# Calculated formation energy and density of crystals that contain titanium

Listed below are the formation energy and density of 11 crystals that contain titanium. The numbers come from calculations with PBEsol as the method and SIESTA as the code. The column of mean atomic mass comes from the formula, not from the calculations.

| crystal | structure | mean atomic mass (u) | formation energy (eV/atom) | density (g/cm³) |
|---|---|---|---|---|
| NaTi2PC | P4mm | 32.34 | −0.40 | 2.9 |
| Ti2SiN | P6_3/mmc | 34.46 | −1.52 | 4.7 |
| TiNb2SiC4 | P3m1 | 38.73 | 0.00 | 5.0 |
| Ti2NbVSi4 | Pmm2 | 43.99 | −0.49 | 5.1 |
| Ti2Ni | antifluorite | 51.48 | 0.10 | 5.3 |
| BaTiAl2O6 | P4/mmm | 33.52 | −2.74 | 5.4 |
| ZrTi3N4 | Cmmm | 36.36 | −2.17 | 6.0 |
| TiAl3WSn | Fdd2 | 71.89 | 0.07 | 6.1 |
| TiCdSb2 | R3m | 100.95 | 0.16 | 6.5 |
| Ti2CoNiPd2Si2 | Pm | 60.30 | −0.48 | 7.5 |
| TiMo3 | Cmmm | 83.93 | −0.07 | 9.0 |

The density and the mean atomic mass move mostly in the same direction: a higher density usually goes with a higher mean atomic mass. The density of BaTiAl2O6 is higher than that of TiNb2SiC4, 5.4 g/cm³ compared with 5.0 g/cm³, and still its mean atomic mass is lower: 33.52 u for BaTiAl2O6, 38.73 u for TiNb2SiC4. Comparing TiNb2SiC4 with BaTiAl2O6, the mean atomic mass is larger for TiNb2SiC4, but the volume per atom is larger as well, 12.8 Å³ against 10.3 Å³. This is why TiNb2SiC4 is the less dense crystal. A further exception is ZrTi3N4: its density of 6.0 g/cm³ is higher than that of Ti2NbVSi4 (5.1 g/cm³), yet its mean atomic mass of 36.36 u is lower than that of Ti2NbVSi4, which is 43.99 u. The lower density of Ti2NbVSi4 comes from the space its atoms occupy. Its volume per atom is 14.2 Å³, while that of ZrTi3N4 is 10.0 Å³, and this more than makes up for the heavier atoms of Ti2NbVSi4. The highest density in this set belongs to TiMo3 (9.0 g/cm³) and the lowest to NaTi2PC (2.9 g/cm³).